# Crystals of space group Cm and their mean nearest-neighbour distance, density and formation energy

This update covers 9 crystals of space group Cm, with the mean nearest-neighbour distance, density and formation energy of each calculated with MACE-MPA-0 in MACE.

```
crystal     mean nearest-neighbour distance (Å)  density (g/cm³)  formation energy (eV/atom)
TaNb3As6P2                                 2.59             7.63                     -0.5504
Al4In3As6P                                 2.49             4.36                     -0.3758
SiGeSn                                     2.47             4.71                      0.0878
La4LuYO9                                   2.30             6.81                     -3.6021
MgHg5O6                                    2.19             8.93                     -0.7127
Ta5WN3                                     2.14            15.59                     -0.7950
ZnCdO2                                     2.05             5.98                     -1.3326
Mg3ZnO4                                    2.02             3.69                     -2.4704
Al2InN3                                    1.94             4.79                     -0.9256
```

Knowing the mean nearest-neighbour distance of a crystal in this table tells us little about its density. The density ranges from 3.69 g/cm³ for Mg3ZnO4 up to 15.59 g/cm³ for Ta5WN3. Whether all of these crystals can be made is not something these calculations tell us, and some are known only on paper.